Calculations with PBEsol in CP2K 2026.2 yield the band gaps for 10 crystals of space group C2/m. These values make up the table. The crystal structures had been relaxed beforehand with a different method, r2SCAN. The mean atomic mass in the table comes from the chemical formula, not from the calculations.

| crystal | band gap (eV) | mean atomic mass (u) |
|---|---|---|
| FeRu5Sn6 | 0.00 | 106 |
| TaAs2 | 0.00 | 110 |
| Hf4CN3 | 0.00 | 96 |
| NbW4Mo | 0.00 | 154 |
| HfTiC2 | 0.00 | 63 |
| Mg2Nb2O7 | 3.41 | 31 |
| HfGeO4 | 3.56 | 53 |
| Sr2Nb2O7 | 4.09 | 43 |
| Ca2Nb2O7 | 4.13 | 34 |
| Ba2Nb2O7 | 4.25 | 52 |

Consider Mg2Nb2O7 3.41 eV, Ca2Nb2O7 4.13 eV, Sr2Nb2O7 4.09 eV, Ba2Nb2O7 4.25 eV. These crystals differ in a single element from one group, yet their band gap changes direction within the series. The mean atomic mass and the band gap broadly run in opposite directions. The tendency does not hold for Ba2Nb2O7 and Mg2Nb2O7. Although the mean atomic mass is higher for Ba2Nb2O7, at 52 u compared with 31 u, its band gap of 4.25 eV is larger than the 3.41 eV of Mg2Nb2O7. For the 5 crystals that contain oxygen, the mean band gap is 3.89 eV. It is 0.00 eV for all other crystals.